For 10 hydrogen interstitials, the maximum shift of a host atom and defect formation energy were calculated with PBE+D3(BJ) in VASP 6.6.1 and are given in the table.

<table>
<tr><th>crystal</th><th>crystal structure</th><th>defect</th><th>max. shift of a host atom (Å)</th><th>defect formation energy (eV)</th></tr>
<tr><td>NbMoS4</td><td>P-6m2</td><td>H interstitial, cell of 25 atoms</td><td>0.04</td><td>−0.46</td></tr>
<tr><td>WMoSe4</td><td>P-6m2</td><td>H interstitial, cell of 25 atoms</td><td>0.05</td><td>1.04</td></tr>
<tr><td>WMoTe4</td><td>P-6m2</td><td>H interstitial, cell of 25 atoms</td><td>0.06</td><td>0.52</td></tr>
<tr><td>TiSe2</td><td>CdI2 type</td><td>H interstitial, cell of 28 atoms</td><td>0.14</td><td>0.74</td></tr>
<tr><td>VTeSe</td><td>P-6m2</td><td>H interstitial, cell of 25 atoms</td><td>0.14</td><td>−0.61</td></tr>
<tr><td>TiSeS</td><td>P-6m2</td><td>H interstitial, cell of 25 atoms</td><td>0.15</td><td>−0.24</td></tr>
<tr><td>RuBr3</td><td>P6_3/mcm</td><td>H interstitial, cell of 25 atoms</td><td>0.17</td><td>0.51</td></tr>
<tr><td>VMoSe2S2</td><td>P-6m2</td><td>H interstitial, cell of 25 atoms</td><td>0.20</td><td>−0.12</td></tr>
<tr><td>AlBPN</td><td>P-6m2</td><td>H interstitial, cell of 37 atoms</td><td>0.23</td><td>−0.54</td></tr>
<tr><td>Mg3H4Se5</td><td>P-3m1</td><td>H interstitial, cell of 37 atoms</td><td>2.72</td><td>1.11</td></tr>
</table>

Knowing the maximum shift of a host atom of a crystal in this table says little about its defect formation energy. The energies are for neutral defects, with the pure elements as the source and sink of atoms.